Each row of the table is one of 10 crystals that contain cobalt, and the columns give the product of resistivity and mean free path, maximum zone-centre phonon frequency without LO shift and Drude plasma energy. These values were obtained by calculation with PBEsol in VASP 6.6.1.

```
crystal    structure  resistivity × mean free path (×10⁻¹⁶ Ω m²)  max. phonon at Γ, no LO shift (cm⁻¹)  Drude plasma energy (eV)
CoNiCu          I4mm                                         6.8                                278.61                      6.11
CoCu            Pmmn                                         7.0                                277.18                      5.94
CoNiMo2         Pmmm                                         8.3                                256.78                      5.86
Co2RuMo       P4/mmm                                         8.6                                238.94                      5.10
TiCo3     Cu3Au type                                         6.6                                296.76                      5.03
AlCoNiIr        Pmmm                                         7.0                                343.28                      4.86
AlCoCuRh       F-43m                                         9.4                                324.23                      4.58
Al2Co           Cmcm                                        12.8                                463.99                      4.29
AlCo       CsCl type                                        16.9                                340.84                      4.04
TiAlCo          I4mm                                        12.3                                355.62                      3.49
```

As a rough rule, crystals with a higher maximum zone-centre phonon frequency without LO shift tend to have a lower Drude plasma energy. Not every pair follows this rule. CoNiCu has a higher maximum zone-centre phonon frequency without LO shift than Co2RuMo (278.61 cm⁻¹ against 238.94 cm⁻¹), yet its Drude plasma energy is higher: 6.11 eV against 5.10 eV. Start by finding the ends of the range. Al2Co has the highest maximum zone-centre phonon frequency without LO shift in the table, 463.99 cm⁻¹, and Co2RuMo has the lowest maximum zone-centre phonon frequency without LO shift, 238.94 cm⁻¹. Splitting the table helps here. Crystals that contain aluminium, 5 in all, average 365.59 cm⁻¹ in maximum zone-centre phonon frequency without LO shift, and the rest average 269.65 cm⁻¹.